### Calculated distance to the site's neighbours and change in volume per atom of point defects in crystals that contain germanium

The table lists the distance to the site's neighbours and change in volume per atom of 9 point defects in crystals that contain germanium. All values were calculated with TPSS in VASP.

| crystal | crystal structure | defect | mean distance to neighbours (Å) | change in volume (%) |
|---|---|---|---|---|
| CsGeI3 | R3m | 16.7% S | 2.36 | -9.573 |
| Mg2Ge | antifluorite | As-doped, cell of 24 atoms | 2.84 | -0.209 |
| SiGe5Sn2 | P3m1 | 12.5% Sb | 2.69 | 0.557 |
| W5Si8Ge2 | I4mm | 20% Nb | 2.69 | 1.382 |
| Si5Ge3 | R3m | 20% As | 2.46 | 3.288 |
| Ti2SiGe | Pmma | 25% Sb | 2.74 | 3.744 |
| Si6GeC5 | Pmm2 | 20% B | 2.03 | 3.826 |
| GeSb2Te2Se2 | R-3m | Br-doped, cell of 28 atoms | 3.31 | 4.285 |
| ZrGeO4 | F222 | 25% P, +1.5% biaxial strain in the (110) plane | 2.62 | 10.145 |

No crystal in the table has a change in volume per atom above that of ZrGeO4 with 25% P, which is 10.145 %. None has a change in volume per atom below that of CsGeI3 with 16.7% S, which is -9.573 %. No clear link between the change in volume per atom and the distance to the site's neighbours appears in this table.